## Table of lattice parameter c and density for crystals of the NiAs type

We calculate the lattice parameter c and density of 9 crystals of the NiAs type. We use SOGGA and run the calculations in VASP. The table below shows the results. The formula fixes the mean atomic mass. The calculations do not produce it.

```
crystal   c (Å)  mean atomic mass (u)  density (g/cm³)
NiSe     5.0738                    69             7.87
CoSn     5.1395                    89             9.06
PtSn     5.4186                   157            13.16
PdSn     5.4657                   113             9.58
PdTe     5.5710                   117             9.39
IrPb     5.5843                   200            16.20
MnSe     5.6061                    67             6.59
ZrSe     7.3713                    85             7.41
HfSe     7.3864                   129            11.61
```

We find no clear link between the mean atomic mass and the lattice parameter c in these crystals. The mean lattice parameter c is 6.3594 Å for the 4 crystals that contain selenium and 5.4358 Å for all others.